Data for chlorine-doped crystals: calculated maximum atomic spin moment, change in volume per atom and distance to the site's neighbours

The table below lists the maximum atomic spin moment, change in volume per atom and distance to the site's neighbours of 10 chlorine-doped crystals. All values were calculated with r2SCAN in the unnamed code.

```
crystal     crystal structure                      defect  max. spin moment of an atom (μB)  change in volume (%)  mean distance to neighbours (Å)
BeAg2SnSe4                I-4  Cl-doped, cell of 32 atoms                             0.196                   0.8                             2.01
ZnAg2GeSe4                I-4  Cl-doped, cell of 32 atoms                             0.214                   0.9                             2.71
ZnAlInSe4                 I-4  Cl-doped, cell of 35 atoms                             0.200                   1.0                             2.63
Ba2LaRuO6                 P-1  Cl-doped, cell of 40 atoms                             1.675                   1.8                             2.40
La2Si2O7               P2_1/m  Cl-doped, cell of 44 atoms                             0.116                   2.2                             2.09
YScSiO5                    C2  Cl-doped, cell of 32 atoms                             0.275                   2.5                             2.13
LiNbO3                    R3c  Cl-doped, cell of 40 atoms                             0.201                   4.0                             2.41
CaCO3                    R-3c  Cl-doped, cell of 40 atoms                             0.214                   4.3                             2.41
LuScAl2O6               P-3m1  Cl-doped, cell of 30 atoms                             0.159                   4.4                             2.19
CoSO4                    Cmcm  Cl-doped, cell of 36 atoms                             2.563                   7.5                             2.31
```

For these crystals the maximum atomic spin moment and the change in volume per atom appear unrelated, at least in any way that is clear from the table. The largest change in volume per atom in the table belongs to Cl-doped CoSO4 (7.5 %). The smallest change in volume per atom belongs to Cl-doped BeAg2SnSe4 (0.8 %). The maximum atomic spin moment hardly differs between Cl-doped ZnAlInSe4 and Cl-doped LiNbO3, at 0.200 μB and 0.201 μB. Their changes in volume per atom, 1.0 % and 4.0 %, differ clearly.